### Worked example: elastic constant C12 and volume per atom of crystals that contain gallium

The values in the table are not measured but calculated: elastic constant C12 and volume per atom for 12 crystals that contain gallium, obtained with LDA in CP2K. The mean atomic mass is not a result of the calculations. It follows directly from the chemical formula.

\begin{tabular}{lrrr}
\hline
crystal & C12 (GPa) & mean atomic mass (u) & volume per atom (Å³) \\
\hline
Al2GaNi2 (P3m1) & 105 & 48.21 & 13.0 \\
GaGe (zinc blende) & 62 & 71.18 & 22.4 \\
YGa3 (Cu3Au type) & 50 & 74.52 & 18.1 \\
Ga2AsP (R3m) & 48 & 61.34 & 20.9 \\
Al3GaSb4 (P-43m) & 41 & 79.71 & 28.2 \\
Al2GaP3 (I-4m2) & 35 & 36.10 & 19.9 \\
GaAlSb2 (R3m) & 34 & 85.06 & 28.1 \\
AlGaIn2Sb4 (R3m) & 34 & 101.67 & 30.9 \\
Ga2PBr (R3m) & 28 & 62.58 & 24.8 \\
Ga3SbAs2 (I-4m2) & 25 & 80.13 & 24.0 \\
GaInBi2 (P-4m2) & 23 & 150.63 & 33.5 \\
Al2GaSb3 (I-4m2) & 22 & 81.49 & 28.2 \\
\hline
\end{tabular}

In this set, no crystal has an elastic constant C12 above that of Al2GaNi2 (105 GPa), and none has one below that of Al2GaSb3 (22 GPa). Here the elastic constant C12 and the volume per atom tend to move in opposite directions. Not every pair follows this. Although Al3GaSb4 has a higher elastic constant C12 than Ga3SbAs2 (41 GPa against 25 GPa), its volume per atom is larger (28.2 Å³ against 24.0 Å³).